This table contains minimum direct gaps of 16 crystals of space group P3m1. The values come from PBE0@PBE calculations run in GPAW 26.7.0. Structures used here come from an earlier relaxation with r2SCAN+D3(BJ). Unlike the other columns, the mean atomic mass does not come from the calculations but from the formula.

```
crystal     mean atomic mass (u)  minimum direct gap (eV)
CdI2                         122                     4.05
Al4Se3S                       47                     3.75
PbI2                         154                     3.63
Hf4SeS7                       85                     3.02
ZrSn2SeS5                     63                     2.85
HfSn2SeS5                     73                     2.85
ZrSnSe2S2                     72                     2.81
HfSnSe2S2                     87                     2.80
Al2TeSe                       65                     2.76
HfPtSe2S2                     99                     2.74
W2TeSeS2                     106                     2.54
SiSnSe3S                      69                     2.41
WMo3Se4S4                     76                     2.11
GaInSe2                       86                     1.81
GaIn3Te2S2                    92                     1.68
In2TeSe                      109                     1.37
```

Within this set, minimum direct gap does not follow mean atomic mass in any clear way. The 3 crystals that contain indium have a mean minimum direct gap of 1.62 eV. For the others the mean is 2.95 eV. Hf4SeS7 and GaInSe2 have nearly the same mean atomic mass (85 u and 86 u) but clearly different minimum direct gaps (3.02 eV and 1.81 eV). CdI2 has the largest minimum direct gap, at 4.05 eV. In2TeSe has the smallest, at 1.37 eV. Limitation: calculations like these say nothing about whether every crystal listed can be made. Several exist only on paper.